Computed change in volume per atom and distance to the site's neighbours for a set of point defects in crystals that contain nitrogen

Using UPET at the PET-OMat-S level, we have calculated the change in volume per atom and distance to the site's neighbours of 15 point defects in crystals that contain nitrogen. The results are collected in the table below.

```
crystal     crystal structure                      defect  change in volume (%)  mean distance to neighbours (Å)
SrSi6N8                  Imm2   O-doped, cell of 30 atoms                 -0.12                            1.685
Li4IN                    R-3m                    6.25% Ni                 -0.91                            1.771
Si3N4                   I-43d   O-doped, cell of 28 atoms                 -0.23                            1.827
Al2Ga3InN6               P3m1                     4.17% C                  0.39                            2.056
Al2GaN3                Cmc2_1  In-doped, cell of 24 atoms                  2.82                            2.115
MnSiN2                 Pna2_1  In-doped, cell of 32 atoms                  2.80                            2.125
Ti3CN2                  P-3m1                    16.7% Mo                  0.59                            2.174
TaN                  P6_3/mmc   W-doped, cell of 32 atoms                 -0.38                            2.184
YScInN3                  P3m1  Ti-doped, cell of 24 atoms                 -1.43                            2.220
Ti3NbCN3                  R3m                     16.7% O                  0.65                            2.226
ZrHfN2                   P3m1                      25% Ta                 -1.85                            2.238
ZrN                 rock salt                     6.25% C                  0.49                            2.281
Al2PN                     R3m                       25% S                 -0.56                            2.338
Al3GaIn2N6               P3m1                    16.7% Se                 25.56                            2.830
K2PH4N                     Pm  Ca-doped, cell of 32 atoms                 -4.23                            3.073
```

Within this set, the distance to the site's neighbours shows no evident dependence on the change in volume per atom.